**Crystals of space group P4/mmm and their mean nearest-neighbour distance and density**

Calculations with MACE-MPA-0 in MACE gave the mean nearest-neighbour distance and density of 18 crystals of space group P4/mmm. The table shows the results. The mean atomic mass is not a calculated result. It follows from the formula.

```
crystal,mean nearest-neighbour distance (Å),density (g/cm³),mean atomic mass (u)
HfSiGe2O6,2.01,6.210,45
SrCu3O4,2.03,5.133,43
VBrO2,2.05,3.747,41
ZnCr6GeC2,2.08,6.904,47
LuAlBi2O6,2.10,9.046,72
Hf3GeO8,2.17,9.656,61
Ba3Ti2SnO9,2.18,6.275,51
Ba3ZrTi2O9,2.19,5.910,50
ZrHf3O8,2.20,9.477,63
K2WCl2F4,2.53,3.467,45
La2TiAlSe6,2.65,5.705,83
CoPd,2.66,10.239,83
CoRu7,2.66,11.663,96
VPt,2.69,14.333,123
TiWGe4,2.72,9.191,87
RbCd4As3,2.90,5.617,95
ScTa,2.93,9.302,113
Tl2BrCl,3.43,6.864,131
```

Crystals with a higher mean atomic mass mostly have a larger mean nearest-neighbour distance as well. An exception is LuAlBi2O6. Its mean atomic mass of 72 u is higher than the 45 u of K2WCl2F4. Its mean nearest-neighbour distance of 2.10 Å is smaller than the 2.53 Å of K2WCl2F4.